For 9 crystals that contain manganese I give here the maximum atomic spin moments. The values come from my own calculations with HSE03, run in VASP. The structures used here had been relaxed beforehand with PBEsol, not with the method of the calculations themselves. The mean atomic mass in the table is not a result of the calculations. It follows directly from the formula.

| crystal | structure | max. spin moment of an atom (μB) | mean atomic mass (u) |
|---|---|---|---|
| MnF2 | rutile | 4.631 | 31.0 |
| MnCdSe2 | P3m1 | 4.504 | 81.3 |
| MnCdTe2 | Pmmm | 4.444 | 105.6 |
| MnIn2SnTe4 | I-42m | 4.398 | 114.2 |
| MnIn2PbTe4 | I-42m | 4.396 | 125.3 |
| MnCr4FeS8 | F-43m | 4.357 | 41.1 |
| Mn2SeS | P-6m2 | 4.267 | 55.2 |
| CaMnBi2 | P4/nmm | 4.251 | 128.2 |
| SrMnO3 | C222_1 | 2.910 | 38.1 |

Sorting the crystals by maximum atomic spin moment brings no clear order into their mean atomic mass. I find the largest maximum atomic spin moment for MnF2 and the smallest for SrMnO3, at 4.631 μB and 2.910 μB respectively. The maximum atomic spin moment hardly differs between MnIn2PbTe4 (4.396 μB) and MnCr4FeS8 (4.357 μB), yet the mean atomic mass does: 125.3 u against 41.1 u.